Listed: 10 films with (001) faces, with their surface energy and mean nearest-neighbour distance from SevenNet-0 calculations in SevenNet.

| crystal | crystal structure | film | surface energy (J/m²) | mean nearest-neighbour distance (Å) |
|---|---|---|---|---|
| ZrO2(001) | P4_2/mnm | 8.1 Å | 1.69 | 2.03 |
| ZrTiO4(001) | P2/c | 7.6 Å | 0.94 | 1.94 |
| Cu(001) | fcc | 7.3 Å | 1.50 | 2.54 |
| ZrRuP(001) | Pnma | 10.9 Å | 1.62 | 2.48 |
| SnAs(001) | rock salt | 17.2 Å | 0.18 | 2.82 |
| Pd(001) | fcc | 5.9 Å | 1.41 | 2.77 |
| Rh3Te4(001) | C2/m | 11.9 Å | 0.78 | 2.60 |
| CsClO4(001) | F-43m | 12.1 Å | 0.05 | 1.78 |
| Mg2Ag(001) | I4/mmm | 20.2 Å | 0.46 | 2.88 |
| MoSiGe(001) | Cmcm | 4.6 Å | 0.94 | 2.49 |

- Of all entries, ZrO2(001) has the highest surface energy and CsClO4(001) the lowest: 1.69 J/m² and 0.05 J/m².
- Mean nearest-neighbour distance and surface energy appear unrelated in these data.
- Similar mean nearest-neighbour distance, different surface energy: ZrRuP(001) has 2.48 Å and 1.62 J/m², MoSiGe(001) has 2.49 Å and 0.94 J/m².